## Maximum atomic spin moment and maximum gap near the Fermi level computed for a set of point defects in crystals that contain lithium

The table lists the maximum atomic spin moment and maximum gap near the Fermi level of 11 point defects in crystals that contain lithium, calculated with r2SCAN in VASP.

```
crystal,crystal structure,defect,max. spin moment of an atom (μB),max. gap near the Fermi level (eV)
Li6VCl8,Fm-3m,"Cl vacancy (5-fold site), cell of 29 atoms",2.907,2.830
LiSiBO4,I-4,"Sn-doped, cell of 35 atoms",0.276,3.499
LiLa2FeO6,R-3,"Zr-doped, cell of 40 atoms",2.473,0.999
BaLiF3,cubic perovskite,"F vacancy, cell of 39 atoms",0.026,5.677
Li4Nb3Mn3Te2O16,Cm,"Li vacancy (site 2 of 4), cell of 27 atoms",4.489,0.618
Li7NbO6,R3,"Li vacancy (site 3 of 3), cell of 27 atoms",0.257,4.059
LiHO,–,"Li vacancy, sheet, cell of 23 atoms",0.208,4.365
LiBiO3,R-3,"Bi vacancy, cell of 39 atoms",0.689,0.596
LiNbO2,P6_3/mmc,"Cl-doped, cell of 32 atoms",0.206,1.411
Li2Ti6O13,C2/m,3.85% N,0.503,1.828
Li2ZrTeO6,R3,"V-doped, cell of 40 atoms",0.223,2.850
```

Among these crystals, the maximum gap near the Fermi level is largest for the F vacancy in BaLiF3 (5.677 eV) and smallest for the Bi vacancy in LiBiO3 (0.596 eV). Crystals with a larger maximum atomic spin moment tend to have a smaller maximum gap near the Fermi level. Compared with Cl-doped LiNbO2, Sn-doped LiSiBO4 goes against the tendency. Its maximum atomic spin moment is larger (0.276 μB against 0.206 μB), but its maximum gap near the Fermi level is larger (3.499 eV against 1.411 eV). Although the Li vacancy in LiHO and Cl-doped LiNbO2 are close in maximum atomic spin moment (0.208 μB against 0.206 μB), their maximum gaps near the Fermi level are 4.365 eV and 1.411 eV.